### Films with (001) faces and their work function and maximum atomic spin moment

Listed here are 10 films with (001) faces together with their work function and maximum atomic spin moment, each value having been calculated at the AM05 level in SIESTA. The crystal structures used in these calculations had previously been relaxed with PBEsol.

| crystal | crystal structure | film | work function (eV) | max. spin moment of an atom (μB) |
|---|---|---|---|---|
| Fe(001) | bcc | 8.4 Å | 3.605 | 3.091 |
| MnAs(001) | Pnma | 11.9 Å | 4.633 | 2.832 |
| FeCo(001) | – | 8 Å, Fe at the surface | 4.643 | 2.629 |
| TiCr2S4(001) | C2/m | 15.8 Å | 4.674 | 2.571 |
| MnCo(001) | – | 8 Å, Mn at the surface | 4.580 | 2.444 |
| AlIn2Fe4(001) | – | 10 Å, In at the surface | 3.691 | 2.323 |
| VPt4Si2Ge(001) | – | 7 Å, V at the surface | 4.353 | 2.285 |
| Al3Fe4(001) | – | 10 Å, Al at the surface | 3.438 | 2.038 |
| CoRu(001) | – | 8 Å, Ru at the surface | 5.253 | 1.645 |
| Sr2VO4(001) | I4/mmm | 12.6 Å | 1.195 | 0.663 |

The values of the maximum atomic spin moment and the work function vary independently of each other in this table, as far as can be seen.